## Computed band gaps across crystals that contain tin

This table brings together the band gaps of 10 crystals that contain tin. The numbers come from calculations with G0W0@LDA in ABINIT. Structural relaxation was done in a separate step with r2SCAN, ahead of these calculations. The mean atomic mass listed for each crystal is fixed by its formula and is not an outcome of the calculations.

| crystal | structure | mean atomic mass (u) | band gap (eV) |
|---|---|---|---|
| CaSnO3 | cubic perovskite | 41.4 | 3.57 |
| SnO2 | rutile | 50.2 | 2.70 |
| SrSnO3 | cubic perovskite | 50.9 | 3.18 |
| HfSnO4 | P4/mmm | 60.2 | 2.12 |
| SnC | zinc blende | 65.4 | 1.38 |
| SiSn | zinc blende | 73.4 | 0.93 |
| SnPbO3 | P4mm | 74.8 | 2.78 |
| SnSeS | Cc | 76.6 | 2.40 |
| CsSnBr3 | cubic perovskite | 98.3 | 1.15 |
| CsSnI2Br | P4/mmm | 117.1 | 0.95 |

The band gap and the mean atomic mass pull in opposite directions. A larger band gap usually means a lower mean atomic mass. Not every crystal fits, though. SnPbO3 has a band gap of 2.78 eV against 2.12 eV for HfSnO4, but its mean atomic mass, at 74.8 u, is higher than the 60.2 u of HfSnO4.

SnSeS does not follow the tendency either. Its band gap of 2.40 eV is larger than the 1.38 eV of SnC, while its mean atomic mass of 76.6 u is higher than that of SnC, which is 65.4 u. Among these crystals, CaSnO3 has the largest band gap, at 3.57 eV, while SiSn has the smallest band gap, at 0.93 eV.